The table lists the maximum atomic spin moment, ionisation energy and electron affinity of 7 films that contain manganese, calculated with PBEsol in GPAW.

```
crystal         crystal structure    film  max. spin moment of an atom (μB)  ionisation energy (eV)  electron affinity (eV)
MnZnSe2(11-20)               P3m1   6.1 Å                             4.190                    5.00                    4.62
MnZnTe2(11-20)                R3m   6.5 Å                             4.169                    4.59                    4.54
MnSbS2Br(010)                C2/m   7.6 Å                             4.225                    5.13                    4.47
MnCd2S3(010)                 Imm2   6.0 Å                             4.078                    4.87                    4.15
MnZnCdTe3(010)               Imm2   4.4 Å                             4.174                    4.70                    4.07
Na2MnCl4(010)                Pbam  11.8 Å                             4.322                    5.28                    3.44
CsKMnH6(110)                F-43m   6.0 Å                             2.947                    4.99                    2.71
```

Sorting by ionisation energy roughly sorts by maximum atomic spin moment too: a higher ionisation energy mostly goes with a larger maximum atomic spin moment. Compare CsKMnH6(110) and MnZnTe2(11-20): the ionisation energy of CsKMnH6(110) is higher (4.99 eV against 4.59 eV), while its maximum atomic spin moment of 2.947 μB is smaller than the 4.169 μB of MnZnTe2(11-20). Of all entries, Na2MnCl4(010) reaches the largest maximum atomic spin moment with 4.322 μB, while CsKMnH6(110) stays at 2.947 μB, the smallest value listed. Close in ionisation energy (5.00 eV against 4.99 eV), MnZnSe2(11-20) and CsKMnH6(110) still differ clearly in maximum atomic spin moment (4.190 μB against 2.947 μB).